The minimum direct gaps shown below were computed for 7 crystals of three elements using SCAN in GPAW. The crystal structures entering these calculations had been relaxed with r2SCAN in a prior step. The column for mean atomic mass is derived from the chemical formula rather than from the calculations.

| crystal | structure | minimum direct gap (eV) | mean atomic mass (u) |
|---|---|---|---|
| Ga3InN4 | P3m1 | 0.6 | 48 |
| Ti2GeO6 | C2 | 4.4 | 29 |
| ZrSiC2 | P3m1 | 1.4 | 36 |
| HfSi3O8 | P3m1 | 5.0 | 33 |
| Ta3VSe10 | Amm2 | 0.5 | 99 |
| YTaO4 | Cmmm | 3.2 | 56 |
| HfTiO4 | P2_1/m | 3.4 | 48 |

Of all entries, HfSi3O8 shows the largest minimum direct gap and Ta3VSe10 the smallest. The minimum direct gap and the mean atomic mass broadly move in opposite directions: where the minimum direct gap is larger, the mean atomic mass is usually lower.

An example of an exception is provided by YTaO4 and Ga3InN4. The minimum direct gap is larger for YTaO4 (3.2 eV) than for Ga3InN4 (0.6 eV), but the mean atomic mass is higher for YTaO4, at 56 u against 48 u. The 4 crystals that contain oxygen have a mean minimum direct gap of 4.0 eV, compared with 0.8 eV for the rest.